Here we compare 16 crystals that contain hydrogen. For each one the table gives the minimum optical phonon frequency and elastic constant C44. The values come from SevenNet-l3i5 calculations in SevenNet.

| crystal | structure | min. optical phonon at Γ (cm⁻¹) | C44 (GPa) |
|---|---|---|---|
| MgGaHC | P4/mmm | -624.4 | 40 |
| Cs2LiAlH6 | Fm-3m | -239.1 | 25 |
| CaCuH3 | cubic perovskite | -121.5 | 39 |
| MgScHC | P4/mmm | -59.0 | 81 |
| CsKHCl | P4mm | 47.3 | 6 |
| YHF2 | P4/mmm | 64.6 | 4 |
| KBe2BH2O3 | R32 | 76.5 | 17 |
| AgHF2 | R-3m | 78.7 | 4 |
| ZnGeH6 | R-3 | 106.8 | 15 |
| Na2HCl | R-3m | 124.0 | 12 |
| CaFeH3 | cubic perovskite | 132.2 | 35 |
| BaHF | half-Heusler | 178.6 | 22 |
| LaH2 | fluorite | 447.0 | 25 |
| CrH2 | fluorite | 690.0 | 65 |
| ErH2 | fluorite | 813.7 | 61 |
| LuH2 | fluorite | 869.3 | 56 |

Group the crystals. Those that contain fluorine (3 of them) average 10 GPa in elastic constant C44. The remaining ones average 37 GPa. We find no clear link between the elastic constant C44 and the minimum optical phonon frequency in these crystals. Look for negative values in the phonon frequencies. Each one stands for an imaginary frequency, and any imaginary frequency tells us the structure is unstable in this form.